## The substitution energy, density of states near the Fermi level, distance to the site's neighbours and change in volume per atom of arsenic-doped crystals

The table below lists the substitution energy, density of states near the Fermi level, distance to the site's neighbours and change in volume per atom of 9 arsenic-doped crystals, as calculated with r2SCAN in VASP 6.6.1.

```
crystal,crystal structure,defect,substitution energy (eV),DOS within 0.4 eV of the Fermi level (states/eV per atom),mean distance to neighbours (Å),change in volume (%)
Si5C,P2/m,"As-doped, cell of 24 atoms",-1.302,0.09,2.00,5.6
HfBe2,P6/mmm,"As-doped, cell of 36 atoms",-2.322,0.46,2.25,0.6
MoN,P6_3mc,"As-doped, cell of 48 atoms",4.636,0.39,2.25,0.8
CoNi3Si8,I4/mmm,"As-doped, cell of 24 atoms",1.210,0.20,2.37,2.1
Si4Ge3Sn,P3m1,"As-doped, cell of 32 atoms",0.531,0.16,2.49,0.2
HfTi3Si8,Amm2,"As-doped, cell of 36 atoms",0.588,0.30,2.55,0.7
LaIrSi3,I4mm,"As-doped, cell of 25 atoms",-0.193,0.29,2.70,0.9
Nb3Sb,Pm-3n,"As-doped, cell of 32 atoms",-0.146,0.66,2.90,-1.1
SnSb,rock salt,"As-doped, cell of 32 atoms",0.266,0.43,3.01,-0.2
```

The change in volume per atom and the density of states near the Fermi level generally moved in opposite directions: a larger change in volume per atom mostly went with a lower density of states near the Fermi level. Compared with As-doped Si4Ge3Sn, As-doped MoN had a larger change in volume per atom, 0.8 % against 0.2 %, and yet a higher density of states near the Fermi level, 0.39 states/eV per atom against 0.16 states/eV per atom, contrary to the tendency. The 5 crystals that contain silicon had a mean change in volume per atom of 1.9 %, compared with 0.0 % for the others. The change in volume per atom ranged from -1.1 % for As-doped Nb3Sb to 5.6 % for As-doped Si5C. All defects were treated as neutral, and their energies referred to atoms exchanged with the pure elements.